Minimum direct gap and electron affinity: films that contain sulfur

This table holds calculated minimum direct gap and electron affinity for 17 films that contain sulfur. The method is RPBE, and the program is VASP 6.6.1. The crystal structures were relaxed beforehand with PBEsol, a different method from the one used here.

| crystal | crystal structure | film | minimum direct gap (eV) | electron affinity (eV) |
|---|---|---|---|---|
| Ti5S2O8(001) | – | 12 Å, S at the surface | 0.97 | 5.83 |
| TiSnS4(110) | Imma | 12.5 Å | 0.64 | 5.38 |
| In2S3(0001) | R-3c | 8.8 Å | 1.96 | 4.87 |
| GeS2(110) | I-42d | 9.8 Å | 2.08 | 4.50 |
| In2TeS(100) | Pmn2_1 | 8.4 Å | 1.04 | 4.40 |
| Cd3Te2S(110) | – | 14 Å, S at the surface | 1.01 | 4.23 |
| ZnHgSeS(11-20) | P3m1 | 10.1 Å | 1.18 | 4.22 |
| CdHgS2(100) | Pmn2_1 | 6.2 Å | 1.78 | 4.05 |
| Ge2SeS(010) | Cm | 5.8 Å | 0.77 | 3.99 |
| Pb6SeS5(010) | C2/m | 18.9 Å | 0.16 | 3.84 |
| ScAgS2(11-20) | R3m | 7.4 Å | 1.74 | 3.80 |
| BaSeS3(001) | P2_1/m | 20.4 Å | 1.11 | 3.73 |
| Pb5Te2Se2S(11-20) | R3m | 8.8 Å | 1.15 | 3.53 |
| Pb5Se4S(110) | I4/mmm | 12.1 Å | 1.00 | 3.25 |
| Zn2SeS(11-20) | R3m | 3.9 Å | 2.74 | 3.06 |
| Sr2MgB2S6(100) | C2/m | 14.5 Å | 1.61 | 2.76 |
| Rb2S(010) | Pnma | 10.1 Å | 1.47 | 1.30 |

The minimum direct gap ranges from 0.16 eV for Pb6SeS5(010) up to 2.74 eV for Zn2SeS(11-20). The minimum direct gap and the electron affinity vary here without any clear connection. Split the table: 3 crystals contain lead. Their mean minimum direct gap is 0.77 eV, against 1.44 eV for the rest.